Crystals of space group C222 that contain oxygen: lattice parameter b, longitudinal speed of sound and lattice parameter c

This table covers 17 crystals of space group C222 that contain oxygen. Its columns give the lattice parameter b, longitudinal speed of sound and lattice parameter c. The numbers come from MACE-MPA-0 calculations run in MACE.

| crystal | b (Å) | longitudinal speed of sound (km/s) | c (Å) |
|---|---|---|---|
| Ti3SnO8 | 9.981 | 7.409 | 5.4656 |
| HfGe2SnO8 | 10.048 | 6.143 | 5.4918 |
| ScNb2AlO8 | 10.113 | 7.095 | 5.5305 |
| HfNbGe2O8 | 10.010 | 5.731 | 5.5312 |
| HfTaGe2O8 | 9.922 | 5.505 | 5.5330 |
| Zr2HfSiO8 | 10.240 | 6.676 | 5.5554 |
| TaNbCr2O8 | 9.651 | 6.780 | 5.5782 |
| Sc2TaNbO8 | 10.392 | 6.677 | 5.6029 |
| Hf2TiRuO8 | 10.052 | 5.764 | 5.6287 |
| Hf2NbVO8 | 10.316 | 5.583 | 5.6344 |
| Hf2TiWO8 | 10.298 | 5.412 | 5.6353 |
| Zr3TiO8 | 10.592 | 6.925 | 5.6743 |
| ZrHf3O8 | 10.661 | 5.501 | 5.7020 |
| Hf3WO8 | 10.500 | 5.144 | 5.7124 |
| Zr3HfO8 | 10.762 | 6.120 | 5.7486 |
| Ge3Sn9O16 | 12.154 | 3.907 | 6.0497 |
| Sn9Pb3O16 | 12.512 | 3.194 | 6.5466 |

A pattern appears when we sort by lattice parameter c. As the lattice parameter c becomes larger, the longitudinal speed of sound mostly becomes lower. Some crystals may break the pattern. Take Zr3TiO8 and HfNbGe2O8 as a counterexample. Their lattice parameter c values are 5.6743 Å and 5.5312 Å. Their longitudinal speed of sound values are 6.925 km/s and 5.731 km/s. So Zr3TiO8 has the larger lattice parameter c, but its longitudinal speed of sound is higher. Likewise, Zr3HfO8 and HfTaGe2O8 do not fit the tendency. The lattice parameter c of Zr3HfO8, 5.7486 Å, is larger than the 5.5330 Å of HfTaGe2O8. Even so, Zr3HfO8 has the higher longitudinal speed of sound. Its value is 6.120 km/s, while HfTaGe2O8 has 5.505 km/s. Compare Zr3TiO8 and Hf3WO8. Their lattice parameter c is almost the same, 5.6743 Å and 5.7124 Å. Their longitudinal speed of sound is clearly different, 6.925 km/s and 5.144 km/s.